I ran PBE calculations in Quantum ESPRESSO 7.5 on 7 crystals of space group P6_3 that contain oxygen, and the table below collects their effective electron mass and lattice parameter a.

```
crystal	electron mass (mₑ)	a (Å)
SiSbAsO7	0.5	5.03
LiAgSO4	0.6	5.06
NaLiSO4	0.6	5.07
SiGeO4	0.6	5.13
RbLiSO4	0.6	5.33
LiIO3	0.9	5.53
AgIO3	1.2	6.02
```

Where the lattice parameter a is larger, the effective electron mass is usually larger too. The largest lattice parameter a in the table belongs to AgIO3, at 6.02 Å, and the smallest to SiSbAsO7, at 5.03 Å.